## Computed gap between filled and empty levels and maximum atomic spin moment across point defects in crystals that contain nitrogen

The following table gives gap between filled and empty levels and maximum atomic spin moment for each of 10 point defects in crystals that contain nitrogen, as calculated at the LAK level in VASP. The crystal structures used here had been relaxed beforehand with r2SCAN.

```json
[
  {"crystal": "Y3InN4", "crystal structure": "R-3m", "defect": "Cd-doped, cell of 32 atoms", "gap between filled and empty levels (eV)": 0.000, "max. spin moment of an atom (μB)": 0.106},
  {"crystal": "Al2GaInN4", "crystal structure": "I-4", "defect": "Hg-doped, cell of 32 atoms", "gap between filled and empty levels (eV)": 0.000, "max. spin moment of an atom (μB)": 0.166},
  {"crystal": "Ge2SiN4", "crystal structure": "I-42d", "defect": "Sb-doped, cell of 28 atoms", "gap between filled and empty levels (eV)": 0.159, "max. spin moment of an atom (μB)": 0.198},
  {"crystal": "Si2Ge3SnN8", "crystal structure": "Pm", "defect": "N vacancy (site 1 of 8), cell of 27 atoms", "gap between filled and empty levels (eV)": 0.152, "max. spin moment of an atom (μB)": 0.205},
  {"crystal": "GaAlN2", "crystal structure": "Cm", "defect": "C-doped, cell of 24 atoms", "gap between filled and empty levels (eV)": 0.423, "max. spin moment of an atom (μB)": 0.332},
  {"crystal": "Hf3Si3N8", "crystal structure": "C2", "defect": "N vacancy (site 4 of 4), cell of 27 atoms", "gap between filled and empty levels (eV)": 0.727, "max. spin moment of an atom (μB)": 0.357},
  {"crystal": "Si2GeN4", "crystal structure": "Pm", "defect": "6.25% C", "gap between filled and empty levels (eV)": 1.595, "max. spin moment of an atom (μB)": 0.409},
  {"crystal": "Si2N2O", "crystal structure": "Cmc2_1", "defect": "Rh-doped, cell of 30 atoms", "gap between filled and empty levels (eV)": 1.115, "max. spin moment of an atom (μB)": 0.534},
  {"crystal": "AlBN2", "crystal structure": "P3m1", "defect": "B vacancy, cell of 35 atoms", "gap between filled and empty levels (eV)": 0.644, "max. spin moment of an atom (μB)": 0.539},
  {"crystal": "Si3Ge3N8", "crystal structure": "P3", "defect": "Ge vacancy (site 1 of 2), cell of 27 atoms", "gap between filled and empty levels (eV)": 0.340, "max. spin moment of an atom (μB)": 0.699}
]
```

The gap between filled and empty levels and the maximum atomic spin moment tend to rise together: a larger gap between filled and empty levels usually comes with a larger maximum atomic spin moment. Against this trend, the N vacancy in Hf3Si3N8 has a larger gap between filled and empty levels than the Ge vacancy in Si3Ge3N8 (0.727 eV versus 0.340 eV), and still the maximum atomic spin moment of the N vacancy in Hf3Si3N8 is smaller: 0.357 μB against 0.699 μB.